Computed values of elastic constant C11 and minimum optical phonon frequency: crystals that contain tin

Listed below are 17 crystals that contain tin with their elastic constant C11 and minimum optical phonon frequency, as obtained from PET-OMat-S+D3(BJ) calculations in UPET 0.3.1. Mean atomic mass: obtained from the formula, not computed.

```json
[
  {"crystal": "MgSnN2", "structure": "P3m1", "C11 (GPa)": 221, "min. optical phonon at Γ (cm⁻¹)": 127, "mean atomic mass (u)": 43},
  {"crystal": "ZrHfSnS6", "structure": "P3m1", "C11 (GPa)": 137, "min. optical phonon at Γ (cm⁻¹)": 25, "mean atomic mass (u)": 65},
  {"crystal": "TiSn2S6", "structure": "P-3m1", "C11 (GPa)": 134, "min. optical phonon at Γ (cm⁻¹)": -48, "mean atomic mass (u)": 53},
  {"crystal": "TiSn3SeS7", "structure": "P3m1", "C11 (GPa)": 128, "min. optical phonon at Γ (cm⁻¹)": 14, "mean atomic mass (u)": 59},
  {"crystal": "Ge2Sn2SeS7", "structure": "P3m1", "C11 (GPa)": 126, "min. optical phonon at Γ (cm⁻¹)": 17, "mean atomic mass (u)": 57},
  {"crystal": "GeSnSeS3", "structure": "P3m1", "C11 (GPa)": 120, "min. optical phonon at Γ (cm⁻¹)": 31, "mean atomic mass (u)": 61},
  {"crystal": "ZrVSnS6", "structure": "P3m1", "C11 (GPa)": 120, "min. optical phonon at Γ (cm⁻¹)": 28, "mean atomic mass (u)": 50},
  {"crystal": "HfGeSn3Se5S5", "structure": "P3m1", "C11 (GPa)": 115, "min. optical phonon at Γ (cm⁻¹)": 12, "mean atomic mass (u)": 77},
  {"crystal": "ZrSnSe2S2", "structure": "P-3m1", "C11 (GPa)": 113, "min. optical phonon at Γ (cm⁻¹)": 31, "mean atomic mass (u)": 72},
  {"crystal": "GeSnSe3S", "structure": "P3m1", "C11 (GPa)": 112, "min. optical phonon at Γ (cm⁻¹)": 27, "mean atomic mass (u)": 77},
  {"crystal": "Sn3Se4S2", "structure": "R3", "C11 (GPa)": 110, "min. optical phonon at Γ (cm⁻¹)": 63, "mean atomic mass (u)": 82},
  {"crystal": "Zr3SnSe7S", "structure": "P3m1", "C11 (GPa)": 108, "min. optical phonon at Γ (cm⁻¹)": 20, "mean atomic mass (u)": 81},
  {"crystal": "TiSn2Se5S", "structure": "P3m1", "C11 (GPa)": 108, "min. optical phonon at Γ (cm⁻¹)": 21, "mean atomic mass (u)": 79},
  {"crystal": "SnPbAs2", "structure": "R3m", "C11 (GPa)": 56, "min. optical phonon at Γ (cm⁻¹)": 23, "mean atomic mass (u)": 119},
  {"crystal": "Cs2SnPbCl6", "structure": "P4/m", "C11 (GPa)": 29, "min. optical phonon at Γ (cm⁻¹)": -68, "mean atomic mass (u)": 80},
  {"crystal": "Cs2SnPbBr6", "structure": "P4/m", "C11 (GPa)": 26, "min. optical phonon at Γ (cm⁻¹)": -29, "mean atomic mass (u)": 107},
  {"crystal": "SnPbCl6", "structure": "R3", "C11 (GPa)": 24, "min. optical phonon at Γ (cm⁻¹)": 41, "mean atomic mass (u)": 67}
]
```

In this set, the minimum optical phonon frequency shows no clear dependence on the mean atomic mass. For TiSn2Se5S and Cs2SnPbCl6, the mean atomic mass is 79 u and 80 u respectively, nearly the same, whereas the minimum optical phonon frequency is 21 cm⁻¹ and -68 cm⁻¹. Across the table, the minimum optical phonon frequency ranges from -68 cm⁻¹ for Cs2SnPbCl6 to 127 cm⁻¹ for MgSnN2. Phonon frequencies below zero in this table are imaginary frequencies written as negative numbers. A structure with such frequencies is not stable in this form. Not all of the crystals listed are necessarily obtainable, and calculations of this kind cannot decide this. Some exist only on paper.